Mean nearest-neighbour distance and surface energy of films that contain vanadium

The table lists mean nearest-neighbour distance and surface energy for 10 films that contain vanadium. We compute every value with PET-OMAD-S, running UPET.

| crystal | crystal structure | film | mean nearest-neighbour distance (Å) | surface energy (J/m²) |
|---|---|---|---|---|
| NbVS4(010) | Cmmm | 8.3 Å | 2.275 | 0.370 |
| VWO4(010) | Cmmm | 13.5 Å | 1.905 | 0.960 |
| V2In(110) | I4/mmm | 4.5 Å | 2.344 | 1.544 |
| NbV2Si6(001) | C222 | 19.3 Å | 2.479 | 2.189 |
| VPt2(001) | Immm | 8.4 Å | 2.650 | 2.316 |
| V2N3(10-10) | P-3m1 | 9.6 Å | 1.696 | 2.353 |
| V8Au(110) | I4/mmm | 18.8 Å | 2.518 | 2.929 |
| Nb3VC2(11-20) | P3m1 | 9.3 Å | 2.073 | 3.051 |
| VMn(110) | CsCl type | 8.0 Å | 2.391 | 3.120 |
| VN(11-20) | WC type | 5.5 Å | 1.936 | 3.369 |

Sorting by mean nearest-neighbour distance doesn't sort the crystals by surface energy in any clear way. Compare VWO4(010) and VN(11-20). Their mean nearest-neighbour distance is nearly equal (1.905 Å and 1.936 Å), while their surface energy is clearly apart (0.960 J/m² and 3.369 J/m²). The surface energy runs from 0.370 J/m² for NbVS4(010) up to 3.369 J/m² for VN(11-20).